**Calculated values of effective hole mass and density across crystals that contain sulfur**

We report the effective hole mass and density of 8 crystals that contain sulfur. Every value results from a calculation with PBEsol in VASP 6.6.1.

```
crystal     structure  hole mass (mₑ)  density (g/cm³)
PtSnS           P2_13             0.3           10.066
Zn5Cd3S8         P3m1             0.5            4.502
Zn2CdHgS4          P1             0.3            5.394
Pb5Te2S3         R-3m             0.1            8.071
Ge3SnS8            C2             0.6            3.358
Cd4Pb4SeS7         Cm             0.5            5.803
Na3AsS4       P-42_1c             0.9            2.637
Sc2ZnS4        spinel             0.4            3.347
```

With 0.9 mₑ, Na3AsS4 reaches the largest effective hole mass of the set. Pb5Te2S3 marks the other end with 0.1 mₑ. The effective hole mass and the density run in opposite directions: where the effective hole mass is larger, the density is usually lower. Compared with Sc2ZnS4, Zn5Cd3S8 has a larger effective hole mass (0.5 mₑ against 0.4 mₑ), yet a higher density (4.502 g/cm³ against 3.347 g/cm³), contrary to the trend.